## Density, formation energy and mean nearest-neighbour distance for a set of crystals that contain nickel

Below are 11 crystals that contain nickel with their density, formation energy and mean nearest-neighbour distance. The values come from PBE calculations run in VASP 6.6.1.

```
crystal      structure  density (g/cm³)  formation energy (eV/atom)  mean nearest-neighbour distance (Å)
La2CdNiSb4       P-4m2            7.404                      -0.690                               3.0102
NiRu11            Pmm2           11.939                       0.030                               2.6336
Ni5Te8            C2/m            7.678                      -0.219                               2.6052
Na2NiCl4          Pbam            2.684                      -1.292                               2.5232
CoNi3Pd2          Amm2            9.920                       0.034                               2.5072
FeNi3             C2/m            8.666                      -0.034                               2.4968
AlNiCu            P3m1            6.571                      -0.155                               2.4900
CoNi2Cu            R3m            8.947                       0.036                               2.4782
Ga3Ni3P4Cl4       Imm2            4.172                      -0.385                               2.3232
Co2NiRuSi8         R3m            5.153                      -0.400                               2.3167
MnNi2O3          P-3m1            6.246                      -0.787                               2.1193
```

- The formation energy ranges from -1.292 eV/atom for Na2NiCl4 to 0.036 eV/atom for CoNi2Cu.
- Where the density is higher, the formation energy is mostly higher too.
- Compare La2CdNiSb4 with Ga3Ni3P4Cl4. With 7.404 g/cm³ against 4.172 g/cm³, La2CdNiSb4 has the higher density. Its formation energy, however, is lower, at -0.690 eV/atom against -0.385 eV/atom.
- NiRu11 and CoNi2Cu also go against the tendency. NiRu11 has the higher density (11.939 g/cm³ against 8.947 g/cm³), yet its formation energy is lower than that of CoNi2Cu: 0.030 eV/atom against 0.036 eV/atom.